### Computed effective electron mass and minimum direct gap for crystals that contain titanium

For 12 crystals that contain titanium, the effective electron mass and minimum direct gap were calculated with LDA using CP2K, and the results are given in the following table. These calculations were based on structures that had earlier been relaxed with PBE.

```
crystal              electron mass (mₑ)  minimum direct gap (eV)
KScTi2O6 (Amm2)                     4.8                    3.073
MgTiO3 (C2/m)                       2.7                    2.793
ZrTi2Pb3O9 (P4mm)                   0.9                    2.728
KLaTi2O6 (Amm2)                     0.9                    2.400
PbTiO3 (I4/m)                       1.1                    2.327
TiO2 (Pbca)                         1.7                    2.206
Ti3Bi4O12 (C2/m)                    0.4                    2.188
TiSnPb2O6 (Amm2)                    0.4                    1.865
Ti2Pb4Sb2O13 (Imm2)                 0.3                    1.841
KLaTi2O6 (I-42m)                    1.0                    1.763
TiSnPb2O6 (Pmm2)                    0.8                    1.719
TiSiO4 (Cmmm)                       0.8                    0.886
```

- Of the crystals in the table, KScTi2O6 had the largest effective electron mass, at 4.8 mₑ, and Ti2Pb4Sb2O13 the smallest, at 0.3 mₑ.
- The effective electron mass and the minimum direct gap generally rose together: a larger effective electron mass mostly went with a larger minimum direct gap.
- Compared with ZrTi2Pb3O9, TiO2 had a larger effective electron mass, 1.7 mₑ against 0.9 mₑ, and yet a smaller minimum direct gap, 2.206 eV against 2.728 eV, contrary to the tendency.

Not all of these crystals were necessarily accessible in practice. The calculations did not address this, and some structures were purely hypothetical.